Below are mean nearest-neighbour distance and density for 15 crystals of space group R3. These are calculated values, obtained with MACE-MPA-0+D3(BJ) in MACE 0.3.16. The atomic mass column is taken from the formula. It was not calculated.

| crystal | mean nearest-neighbour distance (Å) | density (g/cm³) | mean atomic mass (u) |
|---|---|---|---|
| TiZn2GeO6 | 1.913 | 5.60 | 34.73 |
| LiTa2AgO6 | 2.002 | 8.19 | 57.27 |
| Al3GaSe6 | 2.500 | 5.08 | 62.45 |
| YSc3O6 | 2.083 | 4.30 | 31.98 |
| ZnCdSi2O6 | 1.846 | 5.53 | 33.00 |
| Al3GaS6 | 2.368 | 3.29 | 34.30 |
| LuAlGa2S6 | 2.375 | 4.63 | 53.38 |
| NaLiNb2Se6 | 2.514 | 5.04 | 68.96 |
| Al3In3WO12 | 1.936 | 6.32 | 42.17 |
| NaZr2BiO6 | 2.129 | 6.10 | 51.04 |
| Al3GaO6 | 1.873 | 4.62 | 24.67 |
| ScAlGaInO6 | 1.951 | 5.55 | 35.25 |
| GaInO3 | 2.006 | 6.60 | 46.51 |
| LiTaNbAgO6 | 1.988 | 6.88 | 48.47 |
| SbAsI6 | 2.884 | 5.29 | 119.76 |

The largest mean nearest-neighbour distance is found for SbAsI6, with 2.884 Å. The smallest is found for ZnCdSi2O6, with 1.846 Å. A higher mean atomic mass tends to go with a larger mean nearest-neighbour distance. This is a tendency, not a strict rule. Compare Al3In3WO12 with YSc3O6. The mean atomic mass is 42.17 u for Al3In3WO12 and 31.98 u for YSc3O6. The mean nearest-neighbour distance is 1.936 Å for Al3In3WO12 and 2.083 Å for YSc3O6, so Al3In3WO12 has the smaller mean nearest-neighbour distance despite its higher mean atomic mass. TiZn2GeO6 and Al3GaS6 have nearly the same mean atomic mass, 34.73 u and 34.30 u. Their mean nearest-neighbour distances differ clearly: 1.913 Å against 2.368 Å.